Table of band gap, ionisation energy and electron affinity for sheets that contain tellurium

The table below gives the band gap, ionisation energy and electron affinity for 11 sheets that contain tellurium, all of them calculated with HSEsol in VASP. All calculations start from structures that I relaxed previously with PBEsol.

```
crystal       band gap (eV)  ionisation energy (eV)  electron affinity (eV)
PbBi2Te4               1.35                    5.74                    4.40
Sc2PbTe4               1.32                    5.72                    4.40
Sb2TeSe2               1.17                    5.80                    4.64
Hf3TeSe2S3             1.16                    6.07                    4.91
PtTe2                  1.13                    5.14                    4.02
Ge4TeSe3               1.11                    4.41                    3.30
Hf2TeSeS2              1.08                    5.95                    4.87
Bi4Sb2Te4S5            0.98                    5.76                    4.78
Sn4TeSe3               0.92                    4.28                    3.36
GeSn3TeSe4S3           0.92                    6.34                    5.42
Hf6Te5SeS6             0.87                    5.70                    4.83
```

As a rule, though not without exception, a crystal with a larger electron affinity also has a higher ionisation energy here. An exception is Hf6Te5SeS6: its electron affinity of 4.83 eV is larger than that of PbBi2Te4 (4.40 eV), but its ionisation energy is lower, 5.70 eV compared with 5.74 eV. Of the crystals in the table, 5 contain sulfur. Their electron affinity averages 4.96 eV, against 4.02 eV for all others.